This page collects calculated values of Fermi velocity and net spin moment per atom for 7 crystals that contain cobalt. All calculations were carried out in VASP with r2SCAN+rVV10. The geometries were taken from an earlier relaxation performed with PBE.

```
crystal     structure  mean Fermi velocity (×10⁵ m/s)  net moment per atom (μB)
CoCu        NiAs type                            5.35                     0.913
Co2NiPd          Pmmm                            3.31                     1.252
Co2NiRu          Pmm2                            2.77                     1.236
Co2NiPt          Pmmm                            3.46                     1.257
CoAg2Sb       Heusler                            5.47                     0.506
HfCoSi   half-Heusler                            2.35                     0.333
CoNi2Pt          P2/m                            3.37                     0.961
```

The net spin moments per atom range from 0.333 μB for HfCoSi to 1.257 μB for Co2NiPt. Within this table, knowing the Fermi velocity of a crystal gives little indication of its net spin moment per atom. A mean net spin moment per atom of 1.176 μB is found for the 4 crystals that contain nickel, against 0.584 μB for all other entries.